The table below gives the formation energy and elastic constant C12 of 9 crystals of three elements, all calculated with PBE in VASP.

| crystal | formation energy (eV/atom) | C12 (GPa) |
|---|---|---|
| TaNi2Ru (P4/mmm) | -0.319 | 215.3 |
| LiGa2Ru (Heusler) | -0.333 | 105.9 |
| ZnCdTe2 (P3m1) | -0.436 | 28.5 |
| Zn5Te3Se2 (R3m) | -0.536 | 31.4 |
| ScGa2N3 (P6_3mc) | -0.805 | 101.5 |
| ZrSiSe (P4/nmm) | -1.092 | 60.0 |
| GeSnO4 (I-4m2) | -1.524 | 72.1 |
| ScInO3 (cubic perovskite) | -1.785 | 71.2 |
| LuGaO3 (R3c) | -2.622 | 143.0 |

The elastic constant C12 ranges from 28.5 GPa for ZnCdTe2 to 215.3 GPa for TaNi2Ru. The values give no sign of a systematic link between the formation energy and the elastic constant C12.